We calculated the effective hole mass, bulk modulus, electronic permittivity and volume per atom of 10 crystals of space group Imm2 with PBEsol, using VASP, and the results are given below.

| crystal | hole mass (mₑ) | bulk modulus (GPa) | electronic relative permittivity | volume per atom (Å³) |
|---|---|---|---|---|
| CsRb5O6 | 2.334 | 28.1 | 2.87 | 22.336 |
| NaLi5S3 | 0.779 | 38.3 | 3.87 | 16.517 |
| As3N5 | 1.413 | 90.8 | 7.05 | 11.362 |
| Mg2Zn2CdTe5 | 0.298 | 42.3 | 7.53 | 31.323 |
| Al4GaP5 | 0.315 | 86.5 | 8.74 | 20.401 |
| Al3In2P5 | 0.286 | 78.5 | 9.29 | 22.250 |
| Al2GaAsP2 | 0.261 | 81.0 | 9.60 | 21.160 |
| LuScInN3 | 0.599 | 189.7 | 9.60 | 12.264 |
| AlGa2P3 | 0.253 | 85.6 | 9.82 | 20.221 |
| Al4GaAs5 | 0.202 | 71.8 | 10.27 | 22.884 |

Of all entries, the bulk modulus was highest for LuScInN3 (189.7 GPa) and lowest for CsRb5O6 (28.1 GPa). Where the bulk modulus was higher, the volume per atom was usually smaller. This did not hold for Al3In2P5 and NaLi5S3. Al3In2P5 had a higher bulk modulus (78.5 GPa, against 38.3 GPa for NaLi5S3), and yet its volume per atom was larger: 22.250 Å³ against 16.517 Å³.